For 9 crystals that contain germanium, the density and Fermi velocity were calculated with PBEsol using VASP, and the results are collected in the following table.

```json
[
  {"crystal": "SrGeSn", "structure": "P-6m2", "density (g/cm³)": 5.41, "mean Fermi velocity (×10⁵ m/s)": 7.2},
  {"crystal": "GeAs", "structure": "rock salt", "density (g/cm³)": 6.40, "mean Fermi velocity (×10⁵ m/s)": 14.5},
  {"crystal": "TaSiGe2", "structure": "R3m", "density (g/cm³)": 6.57, "mean Fermi velocity (×10⁵ m/s)": 2.9},
  {"crystal": "CaSiGe", "structure": "R3m", "density (g/cm³)": 3.43, "mean Fermi velocity (×10⁵ m/s)": 4.3},
  {"crystal": "NiGeC", "structure": "half-Heusler", "density (g/cm³)": 6.87, "mean Fermi velocity (×10⁵ m/s)": 5.5},
  {"crystal": "GePb", "structure": "wurtzite", "density (g/cm³)": 7.39, "mean Fermi velocity (×10⁵ m/s)": 4.2},
  {"crystal": "Ni2HgGe", "structure": "Heusler", "density (g/cm³)": 11.73, "mean Fermi velocity (×10⁵ m/s)": 5.3},
  {"crystal": "GePbC2", "structure": "R3m", "density (g/cm³)": 7.29, "mean Fermi velocity (×10⁵ m/s)": 6.4},
  {"crystal": "NiIrSiGe", "structure": "Pmm2", "density (g/cm³)": 11.15, "mean Fermi velocity (×10⁵ m/s)": 5.5}
]
```

The values of density span the interval between CaSiGe, at 3.43 g/cm³, and Ni2HgGe, at 11.73 g/cm³. Sorting the crystals by Fermi velocity reveals no consistent pattern in their density. Averaged over the 3 crystals that contain nickel, the density is 9.92 g/cm³. For the remaining crystals the mean is 6.08 g/cm³.